This page collects 19 crystals that contain indium together with their effective hole mass and band gap, which we calculated with r2SCAN using VASP 6.6.1. These calculations start from structures that had already been relaxed with PBEsol. While the other values are calculated, the mean atomic mass is read off from the composition given by the formula.

```
crystal              hole mass (mₑ)  mean atomic mass (u)  band gap (eV)
Sc6AlInN8 (P-42m)               3.1                  32.7          2.673
ScInO3 (C2/m)                   2.7                  41.6          3.560
Al3InO6 (R3)                    2.1                  29.2          4.432
ScAlInN3 (P2_1)                 1.8                  38.1          2.914
NaInGeF6 (F-43m)                1.6                  36.0          4.415
LiInTl2Cl6 (P4/mmm)             1.2                  74.3          2.129
Al6GaInN8 (Pm)                  0.9                  28.7          2.996
Al2InB5N8 (I-4m2)               0.9                  20.9          3.587
Sc2AlInN4 (R3m)                 0.7                  36.0          1.470
Sc2AlInN4 (R-3m)                0.7                  36.0          1.811
In2AuCl3 (P-3m1)                0.6                  88.8          1.333
Y2Al4GaInN8 (C2/m)              0.5                  36.4          1.342
Y2ScInN4 (R3m)                  0.4                  49.2          1.242
InSbTe2Se (Cm)                  0.4                 114.2          0.304
AlInSe2 (Pmn2_1)                0.3                  74.9          1.380
AlGaInP3 (Imm2)                 0.3                  50.7          1.823
GaIn3P4 (R3m)                   0.2                  67.3          0.936
AlIn2SbAs2 (Imm2)               0.1                  88.0          0.451
AlGa2InSb4 (Pmm2)               0.1                  96.0          0.606
```

On the whole, the band gap follows the effective hole mass: where the effective hole mass is larger, the band gap tends to be larger too. One exception to this is In2AuCl3, which has a larger effective hole mass than AlGaInP3 (0.6 mₑ against 0.3 mₑ), yet its band gap of 1.333 eV is smaller than the 1.823 eV of AlGaInP3. A further exception is found in Sc6AlInN8 and NaInGeF6, where Sc6AlInN8 has the larger effective hole mass of the two (3.1 mₑ versus 1.6 mₑ) while its band gap (2.673 eV) is smaller than that of NaInGeF6 (4.415 eV).

Not every crystal here is necessarily one that can be made. Calculations of this kind do not settle that question, and some entries exist only on paper.